Table: surface energy and mean nearest-neighbour distance for films with (100) faces

We ran PET-OMAD-S calculations in UPET 0.3.1 on 11 films with (100) faces and collected their surface energy and mean nearest-neighbour distance in the table below.

\begin{tabular}{lrrrr}
\hline
crystal & crystal structure & film & surface energy (J/m²) & mean nearest-neighbour distance (Å) \\
\hline
Cd3Se2S(100) & I-4m2 & 6.5 Å & 0.4 & 2.536 \\
AuRhPb4(100) & I422 & 13.9 Å & 0.5 & 2.841 \\
TiSnAs2Te2(100) & Imm2 & 3.6 Å & 0.5 & 2.593 \\
Ga2O3(100) & C2/m & 18.2 Å & 0.5 & 1.867 \\
Sr2ZrTiO6(100) & I4/m & 8.4 Å & 1.1 & 2.040 \\
YCuAsP(100) & P4/nmm & 5.7 Å & 1.4 & 2.523 \\
YCu2Si2(100) & I4/mmm & 5.9 Å & 1.7 & 2.439 \\
TiSi(100) & Cmmm & 5.4 Å & 1.7 & 2.657 \\
TiMoSi2Ge2(100) & C2 & 6.3 Å & 1.8 & 2.540 \\
Ru2SiGe(100) & P2\_1 & 9.5 Å & 2.0 & 2.434 \\
TiSi2(100) & Fddd & 6.0 Å & 2.3 & 2.474 \\
\hline
\end{tabular}

Plotting the mean nearest-neighbour distance against the surface energy for this set gives no clear pattern.